# A table of crystals of space group P3m1 and their mean nearest-neighbour distance, formation energy and band gap

Here we look at 9 crystals of space group P3m1. For each one, the table gives the mean nearest-neighbour distance, formation energy and band gap, calculated with MS2 using GPAW.

```
crystal    mean nearest-neighbour distance (Å)  formation energy (eV/atom)  band gap (eV)
ScAlN2                                   1.941                      -1.496           3.43
MgCd2SeS2                                2.511                      -0.901           1.86
ScInN2                                   2.120                      -0.837           1.44
YScN2                                    2.207                      -1.744           1.31
Ga3As2P                                  2.419                      -0.357           1.21
BaAlGeH                                  2.150                      -0.607           0.91
In3As2P                                  2.593                      -0.234           0.29
CuPt                                     2.577                      -0.097           0.00
Si6GeSn5                                 2.481                       0.167           0.00
```

Of all the crystals in the table, Si6GeSn5 has the highest formation energy, 0.167 eV/atom, and YScN2 has the lowest, -1.744 eV/atom. As a general tendency, the band gap is smaller where the formation energy is higher. Here is one case that does not fit: the formation energy is -0.901 eV/atom for MgCd2SeS2 and -1.744 eV/atom for YScN2, while the band gap is 1.86 eV for MgCd2SeS2 and 1.31 eV for YScN2, so MgCd2SeS2 has the larger band gap of the two. We can split the table into two groups: 3 crystals that contain nitrogen, with a mean formation energy of -1.359 eV/atom, and the rest, with a mean of -0.338 eV/atom.